**Table of elastic constant C13 and elastic constant C33: crystals of space group P3m1**

Calculated with PET-OMat-S in UPET: elastic constant C13 and elastic constant C33 of 16 crystals of space group P3m1.

| crystal | C13 (GPa) | C33 (GPa) |
|---|---|---|
| InBN2 | 101.71 | 492.84 |
| VSi2SnC2 | 44.02 | 373.27 |
| TiTaNb4N6 | 231.86 | 350.10 |
| CoPdPt | 109.49 | 317.82 |
| FeCoPd | 118.31 | 285.50 |
| Zn2CdHgO4 | 78.24 | 194.80 |
| InBAsN | 61.74 | 191.94 |
| Al3BiSbAs | 24.15 | 102.41 |
| ZnCdHg2S4 | 36.53 | 102.09 |
| Mg2ZnCdS4 | 39.16 | 96.51 |
| MgCd3SeS3 | 35.83 | 81.57 |
| Cd5HgTeSe5 | 27.56 | 71.30 |
| CuAuI2 | 28.12 | 67.15 |
| Mg2SbCl | 16.83 | 58.52 |
| Mn5HgTe4Se2 | 26.64 | 53.11 |
| Ta3GeSn2 | 36.64 | 47.56 |

As a rule, where the elastic constant C33 is higher, the elastic constant C13 is higher too. The tendency does not always hold. For Al3BiSbAs, the elastic constant C33 is higher than for Ta3GeSn2 (102.41 GPa against 47.56 GPa), and still its elastic constant C13 is lower (24.15 GPa against 36.64 GPa). TiTaNb4N6 has the highest elastic constant C13 in the table, 231.86 GPa. Mg2SbCl has the lowest, 16.83 GPa. Of the crystals listed, 3 contain nitrogen. For them the elastic constant C13 averages 131.77 GPa. The remaining crystals average 47.81 GPa.